**Calculated Young's modulus, elastic constant C13 and bulk modulus of crystals that contain oxygen**

Listed in the table are the Young's modulus, elastic constant C13 and bulk modulus of 7 crystals that contain oxygen, computed with SevenNet-l3i5 using the SevenNet 0.13.0 code.

| crystal | structure | Young's modulus (GPa) | C13 (GPa) | bulk modulus (GPa) |
|---|---|---|---|---|
| Cs3NbO8 | I-42m | 19.93 | 12.2 | 21 |
| AlGa3Cu4O8 | P-3m1 | 157.12 | 108.4 | 158 |
| Y2TiAlO6 | P4/mmm | 202.88 | 122.7 | 204 |
| Ba2ScSbO6 | P4/mmm | 204.16 | 66.1 | 122 |
| Mg8ZnCdO10 | R-3m | 211.44 | 77.8 | 146 |
| Zr2Hf2TiO10 | R-3m | 247.06 | 202.4 | 241 |
| VAl3O6 | R-3 | 269.95 | 132.3 | 224 |

Sorted by elastic constant C13, the crystals appear in exactly the order they take when sorted by bulk modulus. There is no exception here. At one end of the range is Zr2Hf2TiO10, whose elastic constant C13 is highest in the table at 202.4 GPa, and at the other end is Cs3NbO8, whose elastic constant C13 is lowest, at 12.2 GPa.